12 crystals that contain sulfur, each with its mean nearest-neighbour distance and transverse speed of sound. The numbers come from my MACE-MPA-0 calculations in MACE 0.3.16.

\begin{tabular}{lrrr}
\hline
crystal & structure & mean nearest-neighbour distance (Å) & transverse speed of sound (km/s) \\
\hline
MgNb2S4 & Pnnm & 2.489 & 3.6 \\
Sr2TiIrS6 & I4/m & 2.533 & 2.5 \\
NaFe2S4 & P2/m & 2.352 & 2.4 \\
Zn6TeSO4 & Cm & 2.097 & 2.4 \\
Mg3Cd3SeS5 & P31m & 2.516 & 2.0 \\
InCuSeS & Pmm2 & 2.413 & 2.0 \\
PdSeS & P2\_13 & 2.348 & 1.9 \\
Pd4Se5S3 & R3 & 2.383 & 1.8 \\
Zn2Cd2Te2SeS & Pmm2 & 2.562 & 1.8 \\
GaCd2AgSe2S2 & Fmm2 & 2.461 & 1.8 \\
PdPt3S4 & Fmmm & 2.340 & 1.7 \\
Pb2SeS & P3m1 & 2.945 & 1.4 \\
\hline
\end{tabular}

There is no obvious link between the transverse speed of sound and the mean nearest-neighbour distance in these data.